## Table of formation energy, maximum zone-centre phonon frequency without LO shift, mean nearest-neighbour distance and minimum optical phonon frequency for crystals that contain titanium

For 13 crystals that contain titanium I calculated the formation energy, maximum zone-centre phonon frequency without LO shift, mean nearest-neighbour distance and minimum optical phonon frequency with MACE-MPA-0, using MACE, and collected the results below.

| crystal | structure | formation energy (eV/atom) | max. phonon at Γ, no LO shift (cm⁻¹) | mean nearest-neighbour distance (Å) | min. optical phonon at Γ (cm⁻¹) |
|---|---|---|---|---|---|
| Ti5Ni3 | P4/mmm | -0.3014 | 288 | 2.616 | 69.2 |
| TiGe2SnO6 | P4/mmm | -1.6011 | 809 | 2.106 | -248.9 |
| TiWC2 | R-3m | -0.4777 | 658 | 2.164 | 95.5 |
| La2TiFeSe6 | Fm-3m | -1.1111 | 260 | 2.594 | -99.0 |
| TiAlMo | half-Heusler | 0.5633 | 233 | 2.633 | 142.5 |
| Ti7NbC4 | R3m | -0.6562 | 667 | 2.108 | 171.4 |
| Ti4Ni3PdSi4 | Pm | -0.8376 | 375 | 2.418 | 120.8 |
| Ti2Nb | Cmcm | 0.0566 | 215 | 2.762 | -45.5 |
| Ti4NiIr5 | P4/mmm | -0.6876 | 297 | 2.631 | 45.0 |
| ZrHfTi2S8 | Pm | -1.3077 | 325 | 2.509 | 70.9 |
| Ti2AgSbO6 | R3 | -2.2670 | 680 | 1.979 | 81.2 |
| BaHfTi2O6 | P4/mmm | -2.8630 | 777 | 2.093 | -168.4 |
| Ti2AlAuO6 | Pmm2 | -2.3858 | 941 | 1.843 | -155.0 |

TiAlMo has the highest formation energy in the table at 0.5633 eV/atom, and BaHfTi2O6 the lowest at -2.8630 eV/atom. On the whole, formation energy goes up with mean nearest-neighbour distance: where the mean nearest-neighbour distance is larger, the formation energy tends to be higher too. Compare La2TiFeSe6 and TiWC2: La2TiFeSe6 has a mean nearest-neighbour distance of 2.594 Å and TiWC2 one of 2.164 Å, so La2TiFeSe6 has the larger mean nearest-neighbour distance. Its formation energy is lower, though: -1.1111 eV/atom for La2TiFeSe6, -0.4777 eV/atom for TiWC2. A further exception: ZrHfTi2S8 has a larger mean nearest-neighbour distance than Ti7NbC4 (2.509 Å and 2.108 Å), and still its formation energy of -1.3077 eV/atom is lower than the -0.6562 eV/atom of Ti7NbC4. In the phonon table, a negative frequency is how an imaginary one is written. Where one shows up, the structure is unstable in this form.